**Crystals of three elements: densities of states near the Fermi level**

This table collects calculated densities of states near the Fermi level for 9 crystals of three elements, obtained with revTPSS in VASP. All structures used here had first been relaxed with PBEsol. The mean atomic mass was not calculated with the method above. It follows from the chemical formula.

| crystal | DOS within 0.2 eV of the Fermi level (states/eV per atom) | mean atomic mass (u) |
|---|---|---|
| InAgAu4 (P-6m2) | 0.277 | 168 |
| In2Au3Sn (C2/m) | 0.293 | 157 |
| AlAgAu4 (P-6m2) | 0.281 | 154 |
| In2Au3Sb5 (R3m) | 0.578 | 143 |
| AuPd5Sn2 (Amm2) | 0.367 | 121 |
| WMoC (I-4m2) | 0.411 | 97 |
| Ti6AuIr (Pm-3) | 1.203 | 85 |
| YRu3Si2 (P6/mmm) | 0.903 | 75 |
| Sn2CO (R-3m) | 0.374 | 66 |

The density of states near the Fermi level and the mean atomic mass tend to move in opposite directions: a higher density of states near the Fermi level usually goes with a lower mean atomic mass. In2Au3Sb5 goes against this tendency: its density of states near the Fermi level is higher than that of Sn2CO (0.578 states/eV per atom against 0.374 states/eV per atom), yet its mean atomic mass is higher (143 u against 66 u).